Calculations with LDA in ABINIT provide the band gaps of 10 crystals of space group P4/mmm that contain oxygen, which are set out in the table below. Before these calculations were carried out, the crystal structures had been relaxed with a different method, PBE. It should be kept in mind that the mean atomic mass is determined by the formula and is not an outcome of the calculations.

| crystal | band gap (eV) | mean atomic mass (u) |
|---|---|---|
| BaSrHf2O6 | 3.531 | 67.79 |
| SrTi2PbO6 | 1.815 | 48.65 |
| SrCaTi2O6 | 1.779 | 31.94 |
| Ba2ZrTiO6 | 1.730 | 50.97 |
| Sr3HfTi2O9 | 1.721 | 45.41 |
| SrTi2SnO6 | 1.580 | 39.81 |
| Ba2ZnHgO4 | 0.000 | 75.58 |
| CaCuO2 | 0.000 | 33.91 |
| CdCuO2 | 0.000 | 51.99 |
| Ba2ScBiO6 | 0.000 | 62.46 |

The mean band gap is 2.085 eV among the 5 crystals that contain strontium and 0.346 eV among those that do not. The band gap offers little guidance as to the mean atomic mass here, since the two show no clear connection across the table.

With LDA, band gaps generally come out smaller than in measurements. Calculations of this kind cannot show whether all of these crystals can actually be made, and some of them exist only on paper.